## Calculated mean nearest-neighbour distance and surface energy of films with (110) faces

Listed below are 9 films with (110) faces together with their mean nearest-neighbour distance and surface energy, as calculated with r2SCAN in the unnamed code.

| crystal | crystal structure | film | mean nearest-neighbour distance (Å) | surface energy (J/m²) |
|---|---|---|---|---|
| PtSi(110) | Pnma | 4.5 Å | 2.343 | 1.53 |
| BaB6(110) | Pm-3m | 12.0 Å | 1.907 | 2.76 |
| Ta2CN(110) | Cmc2_1 | 12.4 Å | 2.166 | 2.90 |
| MgF2(110) | rutile | 13.1 Å | 1.949 | 0.77 |
| TiAlCoRu(110) | F-43m | 8.3 Å | 2.476 | 2.75 |
| RuO2(110) | rutile | 12.6 Å | 1.919 | 1.41 |
| Nb8Sn(110) | I4/mmm | 13.9 Å | 2.798 | 2.61 |
| Al5Co2NiIr2(110) | P2/m | 7.9 Å | 2.422 | 2.76 |
| TiSi(110) | Pnma | 9.5 Å | 2.446 | 1.90 |

Of the crystals in the table, Ta2CN(110) has the highest surface energy, at 2.90 J/m², and MgF2(110) the lowest, at 0.77 J/m². Knowing the surface energy of a crystal here tells us little about its mean nearest-neighbour distance, since the two do not appear to be related in any clear way. Compare BaB6(110) and TiAlCoRu(110): the surface energy is 2.76 J/m² and 2.75 J/m², nearly identical, whereas the mean nearest-neighbour distance is 1.907 Å and 2.476 Å.